This table contains the volume per atom, maximum zone-centre phonon frequency without LO shift and shear modulus of 19 crystals of space group C2/m that contain copper. All values were obtained from calculations with EAM in LAMMPS 22 Jul 2025.

```
crystal   volume per atom (Å³)  max. phonon at Γ, no LO shift (cm⁻¹)  shear modulus (GPa)
CuAu7                   16.012                                   155                 12.2
Al2CuAg2                15.941                                   272                 37.2
Al5Cu                   15.887                                   311                 36.1
CoCuAu2                 14.382                                   208                 40.3
Cu3Au2                  13.508                                   227                 47.7
Cu6Ag                   12.684                                   229                 41.6
Co2Cu4Ag                12.653                                   256                 30.8
AlCu5                   12.110                                   302                 52.1
Cu5Pt                   11.774                                   280                 53.3
NiCu7                   11.770                                   263                 53.2
NiCu6                   11.753                                   255                 53.4
NiCu4                   11.724                                   252                 55.1
CoCu4                   11.696                                   276                 53.3
CoCu3                   11.652                                   290                 55.1
CoCu2                   11.579                                   293                 57.9
Co3Cu                   11.297                                   309                 62.0
Co3NiCu2                11.295                                   308                 66.8
CoNi2Cu                 11.171                                   313                 75.6
Co2Ni3Cu                11.125                                   313                 75.1
```

The volume per atom and the shear modulus tend to move in opposite directions: crystals with a larger volume per atom mostly show a lower shear modulus. The tendency does not hold for CoCuAu2 and Co2Cu4Ag. The volume per atom is 14.382 Å³ for CoCuAu2 and 12.653 Å³ for Co2Cu4Ag, but the shear modulus of CoCuAu2, 40.3 GPa, is higher than the 30.8 GPa of Co2Cu4Ag. Among the 3 crystals that contain aluminium, the volume per atom averages 14.646 Å³, whereas the remaining crystals average 12.255 Å³. Among these crystals, the volume per atom is largest for CuAu7 (16.012 Å³) and smallest for Co2Ni3Cu (11.125 Å³).